Crystals that contain hafnium: transverse speed of sound and formation energy

The table below holds calculated values of transverse speed of sound and formation energy for 12 crystals that contain hafnium. All of them come from MACE-MPA-0 runs in MACE 0.3.16.

```
crystal,structure,transverse speed of sound (km/s),formation energy (eV/atom)
Lu3YZr4Hf8,P-6m2,2.0,0.0641
Hf2VCo,P4/mmm,2.2,-0.1356
Hf2TaNiSi4,Pm,2.5,-0.5378
HfTaSi,Fmmm,2.7,-0.6317
HfMnSi,Cmcm,3.0,-0.6690
Zr3HfCr2N6,P-62m,3.4,-1.1598
Hf3VN4,Pm-3m,3.3,-1.6341
HfSi4Ge3O16,P1,2.6,-2.5805
Ba2Hf2S3O3,Fmmm,2.9,-2.5997
Sc2HfGeO7,Cm,2.9,-3.1589
Sr3HfTa2O9,Cmmm,3.1,-3.1682
Zr4HfO10,R-3m,3.5,-3.4943
```

The formation energy peaks at 0.0641 eV/atom for Lu3YZr4Hf8 and bottoms out at -3.4943 eV/atom for Zr4HfO10. The formation energy and the transverse speed of sound largely move in opposite directions. Zr3HfCr2N6 breaks the pattern relative to Sc2HfGeO7. Its formation energy is higher (-1.1598 eV/atom against -3.1589 eV/atom), and still its transverse speed of sound is higher (3.4 km/s against 2.9 km/s).